Density of states near the Fermi level and mean nearest-neighbour distance across a set of crystals of three elements

In GPAW 26.7.0, with WC, the density of states near the Fermi level and mean nearest-neighbour distance were calculated for 7 crystals of three elements, and the table reports the results. Unlike the other columns, the mean atomic mass comes from the formula rather than from the calculations.

```
crystal,structure,mean atomic mass (u),DOS within 0.2 eV of the Fermi level (states/eV per atom),mean nearest-neighbour distance (Å)
PdSnF6,R-3,42.4,0.7,2.01
MnNi2Sb,Heusler,73.5,0.5,2.59
MgNi2Sn,Heusler,65.1,0.5,2.64
Sc3InN,Pm-3m,52.7,0.5,2.39
CoNi2Sn6,I4/mmm,98.7,0.4,2.66
LaAuO3,cubic perovskite,76.8,0.2,2.24
Bi2TeO2,I4/mmm,115.5,0.0,2.55
```

Among these crystals, PdSnF6 has the highest density of states near the Fermi level, at 0.7 states/eV per atom, while Bi2TeO2 has the lowest, at 0.0 states/eV per atom. The mean atomic mass and the density of states near the Fermi level tend to move in opposite directions: crystals with a higher mean atomic mass mostly show a lower density of states near the Fermi level. With a mean atomic mass of 98.7 u, CoNi2Sn6 exceeds LaAuO3 (76.8 u) in this respect, yet the density of states near the Fermi level of CoNi2Sn6, 0.4 states/eV per atom, is higher than that of LaAuO3, 0.2 states/eV per atom.